# A table of volume per atom, density and band gap for crystals of space group Pmn2_1 that contain sulfur

The table we put together listed the volume per atom, density and band gap of 12 crystals of space group Pmn2_1 that contain sulfur, all calculated with LDA in CP2K 2026.2.

| crystal | volume per atom (Å³) | density (g/cm³) | band gap (eV) |
|---|---|---|---|
| GaCuS2 | 15.278 | 5.4 | 0.00 |
| GaInSeS | 22.034 | 5.6 | 0.80 |
| HgSO4 | 12.312 | 6.7 | 1.47 |
| CrCS | 10.503 | 5.1 | 0.00 |
| Mg2TeS | 27.174 | 3.2 | 1.51 |
| Sn2SeS | 24.384 | 5.9 | 0.51 |
| In2TeS | 26.808 | 6.0 | 0.45 |
| GaInS2 | 20.769 | 5.0 | 1.23 |
| ZnAg2SnS4 | 21.605 | 5.1 | 0.23 |
| AgGaS2 | 20.738 | 4.8 | 0.00 |
| Sb4Se3S3 | 24.677 | 5.5 | 0.81 |
| Cd2TeS | 28.577 | 5.6 | 0.27 |

Of all the crystals, HgSO4 had the highest density, 6.7 g/cm³, and Mg2TeS had the lowest density, 3.2 g/cm³. Between band gap and density we found no clear relation in this table. As a rule, LDA underestimates band gaps compared with measurement.